Calculated volume per atom and band gap for crystals that contain lithium

The values in the following table are the volume per atom and band gap of 7 crystals that contain lithium. I obtained them from r2SCAN+D3(BJ) calculations carried out in the unnamed code. I did not calculate the mean atomic mass: it follows from the formula alone.

| crystal | structure | volume per atom (Å³) | mean atomic mass (u) | band gap (eV) |
|---|---|---|---|---|
| Li2SiF6 | P321 | 9.456 | 17 | 9.694 |
| Li3AlGa2O6 | Cm | 10.322 | 24 | 1.815 |
| Li6SiSn2F18 | P3 | 10.565 | 24 | 6.651 |
| Li6Si2SnF18 | P3 | 10.011 | 21 | 7.134 |
| Li2HfF6 | P-31m | 10.713 | 34 | 8.309 |
| Li2NbF6 | P-31m | 10.526 | 25 | 0.000 |
| Li2SnF6 | P321 | 11.077 | 27 | 6.468 |

A larger volume per atom mostly goes with a higher mean atomic mass in this table. The mean atomic mass of Li6SiSn2F18 is lower than that of Li2NbF6 (24 u against 25 u), even though Li6SiSn2F18 has the larger volume per atom (10.565 Å³ against 10.526 Å³). Of the crystals listed, Li2SnF6 has the largest volume per atom, 11.077 Å³, and Li2SiF6 the smallest, 9.456 Å³.